# A table of crystals that contain oxygen with their minimum direct gaps

The table lists 6 crystals that contain oxygen with their minimum direct gaps, calculated with EV93 in VASP 6.6.1. The structures used here had first been relaxed with PBEsol. Unlike the other columns, the mean atomic mass comes directly from the formula, not from the calculations.

```
crystal	structure	minimum direct gap (eV)	mean atomic mass (u)
Na2BH4ClO4	P4/nmm	5.608	13.36
Na2AlH4ClO4	P4/nmm	5.383	14.70
Na2ScH4ClO4	P4/nmm	5.346	16.20
Na2InH4ClO4	P4/nmm	4.058	22.02
V2ZnO6	C2	2.723	29.25
Ta2O5	Pmmn	3.052	63.13
```

Of all entries, Na2BH4ClO4 has the largest minimum direct gap (5.608 eV) and V2ZnO6 has the smallest (2.723 eV). Comparing any two crystals, the one with the higher mean atomic mass usually has the smaller minimum direct gap. Ta2O5 and V2ZnO6 go against this tendency: Ta2O5 has the higher mean atomic mass (63.13 u against 29.25 u), yet its minimum direct gap, 3.052 eV, is larger than that of V2ZnO6, 2.723 eV.